## Density and band gap of crystals of three elements

Each row of the table is one of 12 crystals of three elements, and the columns give the density and band gap. All values come from calculations with LDA, run in GPAW 26.7.0. Because LDA usually underestimates volumes slightly, the densities it gives are slightly higher than measured.

```
crystal            density (g/cm³)  band gap (eV)
TaW2Mo (F-43m)               17.13           0.00
TaNbN2 (P4/mmm)              12.26           0.00
TaNb2N3 (R32)                10.89           0.00
ReMoTe4 (P-6m2)               9.24           0.00
LiIn2Rh (Heusler)             8.75           0.00
GaAlN2 (P4/mmm)               5.89           1.08
Al2BiSb (P-4m2)               5.39           0.67
CuScO2 (P6_3/mmc)             4.80           2.35
ScAl2Ni (P4/mmm)              4.42           0.00
GeSeS (Cc)                    4.32           1.44
Li9BiSb2 (Immm)               4.24           0.64
Sr2PCl (R-3m)                 3.63           1.11
```

There is a tendency, with some exceptions, for the density to be lower in crystals where the band gap is larger. Not every pair follows the trend. GaAlN2, whose band gap is larger than that of ScAl2Ni (1.08 eV versus 0.00 eV), has a density of 5.89 g/cm³, which is higher than the 4.42 g/cm³ found for ScAl2Ni. For the 3 crystals in the table that contain tantalum, the density averages 13.43 g/cm³, while the remaining crystals average 5.63 g/cm³. Of all crystals in the table, TaW2Mo has the highest density (17.13 g/cm³) and Sr2PCl the lowest (3.63 g/cm³).